## Point defects in crystals that contain selenium: distance to the site's neighbours and change in volume per atom

The table lists distance to the site's neighbours and change in volume per atom for 9 point defects in crystals that contain selenium, all computed with PBE+D3(BJ) in the unnamed code.

| crystal | crystal structure | defect | mean distance to neighbours (Å) | change in volume (%) |
|---|---|---|---|---|
| Hf2SnSe6 | P-3m1 | As-doped, cell of 36 atoms | 2.6637 | −1.307 |
| Sb2Te2Se | R-3m | 7.14% Ti | 2.7353 | −0.367 |
| Hf4SeS7 | P3m1 | Cl-doped, cell of 36 atoms | 2.6804 | 0.014 |
| V2W2SeS7 | Pm | 14.3% Cl | 2.4071 | 0.174 |
| Hf2TeSe2S | P3m1 | I-doped, cell of 24 atoms | 2.9222 | 0.210 |
| VSe2 | CdI2 type | Cl-doped, +1.5% biaxial strain in the (0001) plane, cell of 24 atoms | 2.4875 | 0.641 |
| ZrSn2SeS5 | P3m1 | 5% As | 2.7334 | 0.749 |
| Pt3SnSe6S2 | P3m1 | 16.7% Cl | 2.5907 | 1.450 |
| NbSnSeS3 | P3m1 | 8.33% Cl | 2.7263 | 2.500 |

In this set, the distance to the site's neighbours shows no clear trend with the change in volume per atom. The distance to the site's neighbours ranges from 2.4071 Å for V2W2SeS7 with 14.3% Cl to 2.9222 Å for I-doped Hf2TeSe2S. Averaged over the 3 crystals that contain hafnium, the distance to the site's neighbours is 2.7554 Å, against 2.6134 Å for the rest.